The 13 crystals of two elements in the table were treated with SCAN in GPAW 26.7.0, and their Fermi velocity and maximum atomic spin moment are given as calculated. The calculations rest on structures relaxed earlier with PBEsol. The mean atomic mass is independent of the calculations, being determined by the formula.

| crystal | structure | mean Fermi velocity (×10⁵ m/s) | max. spin moment of an atom (μB) | mean atomic mass (u) |
|---|---|---|---|---|
| MnAu | CsCl type | 9.41 | 4.0 | 125.95 |
| CoAg | P4/mmm | 6.20 | 2.0 | 83.40 |
| CrP2 | P6/mmm | 6.17 | 2.7 | 37.98 |
| CoOs | CsCl type | 5.84 | 1.7 | 124.58 |
| CoPt | CsCl type | 4.93 | 2.2 | 127.01 |
| CoPt | P4/mmm | 4.69 | 2.2 | 127.01 |
| CoSi | CsCl type | 4.01 | 0.9 | 43.51 |
| FePt | CsCl type | 3.91 | 3.2 | 125.46 |
| CrB2 | P6/mmm | 3.75 | 1.9 | 24.54 |
| CoCu | CsCl type | 3.61 | 1.9 | 61.24 |
| Fe3Ni | Cu3Au type | 3.38 | 2.7 | 56.56 |
| FeNi | CsCl type | 3.34 | 3.0 | 57.27 |
| FeO | NiAs type | 1.73 | 3.6 | 35.92 |

Between the maximum atomic spin moment and the Fermi velocity of these crystals there is no clear connection.